Below are calculated values of the densities of states near the Fermi level for 9 crystals that contain molybdenum, obtained with vdW-DF-cx in VASP 6.6.1. All structures were relaxed with PBEsol before these calculations. The mean atomic mass listed in the table is taken from the formula rather than from the calculations.

```
crystal           DOS within 0.2 eV of the Fermi level (states/eV per atom)  mean atomic mass (u)
Ti3MoSi4 (Pmmm)                                                         0.6                  44.0
MoSi2 (I4/mmm)                                                          0.1                  50.7
FeMoSi2 (P2_1)                                                          0.8                  52.0
RuMoN (I-4m2)                                                           0.8                  70.3
ScNbMo2 (P2/m)                                                          1.0                  82.4
ZrNbMo2 (P2/m)                                                          1.1                  94.0
WMoN (I-4m2)                                                            0.6                  97.9
TiMoTe4 (P4/mmm)                                                        1.2                 109.0
HfNbMo2 (P2/m)                                                          1.1                 115.8
```

The density of states near the Fermi level tends to follow the mean atomic mass, being higher for most crystals whose mean atomic mass is higher. WMoN and FeMoSi2 go against this tendency: with a mean atomic mass of 97.9 u, WMoN exceeds FeMoSi2 (52.0 u) in this respect, yet its density of states near the Fermi level, 0.6 states/eV per atom, is lower than that of FeMoSi2, 0.8 states/eV per atom. Of all the crystals listed, TiMoTe4 has the highest density of states near the Fermi level (1.2 states/eV per atom) and MoSi2 the lowest (0.1 states/eV per atom).